## A survey of distance to the site's neighbours and change in volume per atom in lithium-doped crystals that contain oxygen

The table below lists the distance to the site's neighbours and change in volume per atom of 7 lithium-doped crystals that contain oxygen, all calculated with PBE in the unnamed plane-wave code.

| crystal | crystal structure | defect | mean distance to neighbours (Å) | change in volume (%) |
|---|---|---|---|---|
| La2CuO4 | Cmce | Li-doped, cell of 28 atoms | 1.97 | -1.910 |
| MgZnCdO3 | P3m1 | Li-doped, cell of 24 atoms | 2.21 | -1.034 |
| MgTiO3 | R-3 | Li-doped, cell of 40 atoms | 2.19 | 0.177 |
| Mg4ZnO5 | I4/m | Li-doped, cell of 40 atoms | 2.19 | -0.734 |
| ZnCd3O4 | P-43m | Li-doped, cell of 32 atoms | 2.05 | -0.536 |
| Zn2Al3InO8 | Cm | Li-doped, cell of 28 atoms | 1.97 | -1.065 |
| Na2O | antifluorite | Li-doped, cell of 48 atoms | 2.29 | -1.211 |

In this table, the change in volume per atom and the distance to the site's neighbours show no clear relation to each other. In this set, no crystal exceeds Li-doped MgTiO3 in change in volume per atom (0.177 %), and none falls below Li-doped La2CuO4 (-1.910 %).